## Computed Debye temperature and elastic constant C13 across crystals that contain indium

Here you will find 17 crystals that contain indium together with their Debye temperature and elastic constant C13. Every value comes from a MACE-MPA-0 calculation run in MACE.

| crystal | structure | elastic Debye temperature (K) | C13 (GPa) |
|---|---|---|---|
| Al3In2Sb2As3 | R3m | 242 | 33.33 |
| InB2As2P | P3m1 | 308 | 74.10 |
| GaIn2SbAs2 | I-4m2 | 214 | 41.15 |
| In2CS | P3m1 | 222 | 15.23 |
| AlIn2AsP2 | I-4m2 | 302 | 58.38 |
| GaInSe3 | R32 | 126 | 36.45 |
| ScGaIn2O6 | P-6m2 | 474 | 95.58 |
| In2Ni3Au | P-3m1 | 248 | 79.92 |
| Al2In4Sb3P3 | P3m1 | 238 | 34.17 |
| AlIn2P3 | I-4m2 | 342 | 64.09 |
| In4SbP3 | I-42m | 242 | 49.44 |
| In2Ni3Sn | P-6m2 | 310 | 48.44 |
| Ti2In | P6_3/mmc | 380 | 49.38 |
| InCo4Bi | P-6m2 | 238 | 50.36 |
| In5Ag | P4/mmm | 90 | 32.77 |
| AlInBi2 | R3m | 130 | 24.76 |
| GaInP2 | P-4m2 | 335 | 57.80 |

On the whole, Debye temperature and elastic constant C13 rise together here: a higher Debye temperature usually comes with a higher elastic constant C13. One exception is Ti2In. Its Debye temperature is higher than that of In2Ni3Au (380 K against 248 K), yet its elastic constant C13 is lower (49.38 GPa against 79.92 GPa). If you sort by Debye temperature, ScGaIn2O6 comes out on top with 474 K, while In5Ag sits at the bottom with 90 K.